Data set: formation energy, net spin moment per atom and degree of spin polarisation near the Fermi level of crystals of space group P6/mmm

We calculate the formation energy, net spin moment per atom and degree of spin polarisation near the Fermi level of 6 crystals of space group P6/mmm with PBEsol, running GPAW, and collect the results in this table. The formula alone fixes the mean atomic mass, so this column is not a calculated result.

```
crystal  mean atomic mass (u)  formation energy (eV/atom)  net moment per atom (μB)  degree of spin polarisation (%)
FePb                      132                      0.3096                     1.116                            24.74
SrNi5                      64                      0.0102                     0.362                            49.23
CaNi5                      56                     -0.0832                     0.356                            43.45
FeSi                       42                     -0.3912                     0.551                            61.42
TaMn2B6                    40                     -0.4450                     0.361                            34.01
Mg2CrB6                    18                     -0.2059                     0.141                            46.52
```

The formation energy and the mean atomic mass tend to rise together: a higher formation energy usually comes with a higher mean atomic mass. Mg2CrB6 breaks the pattern relative to FeSi. Its formation energy is higher (-0.2059 eV/atom against -0.3912 eV/atom), while its mean atomic mass is lower (18 u against 42 u). The table's highest formation energy belongs to FePb (0.3096 eV/atom), its lowest to TaMn2B6 (-0.4450 eV/atom).